## Change in volume per atom, gap between filled and empty levels and distance to the site's neighbours of gallium-doped crystals that contain arsenic

For 6 gallium-doped crystals that contain arsenic, the change in volume per atom, gap between filled and empty levels and distance to the site's neighbours were calculated with PBEsol, using VASP 6.6.1. The values are given in the table below.

| crystal | crystal structure | defect | change in volume (%) | gap between filled and empty levels (eV) | mean distance to neighbours (Å) |
|---|---|---|---|---|---|
| Al7Sb3As4 | R3m | Ga-doped, cell of 42 atoms | −0.02 | 0.389 | 2.5058 |
| Al4SbAs3 | Cm | Ga-doped, +1.2% biaxial strain in the (10-10) plane, cell of 32 atoms | −0.02 | 0.223 | 2.5459 |
| Al3BiSbAs | P3m1 | Ga-doped, cell of 24 atoms | −0.19 | 0.000 | 2.5917 |
| KMgAs | P6_3mc | Ga-doped, cell of 24 atoms | −0.63 | 0.000 | 2.5315 |
| CdSnAs2 | I-42d | Ga-doped, cell of 32 atoms | −1.54 | 0.000 | 2.4694 |
| In2AsP | Pm | Ga-doped, cell of 24 atoms | −1.70 | 0.000 | 2.4513 |

A larger gap between filled and empty levels tends to go with a larger change in volume per atom in this table. Taken together, the 3 crystals that contain antimony give a mean change in volume per atom of −0.08 %, the remaining ones a mean of −1.29 %.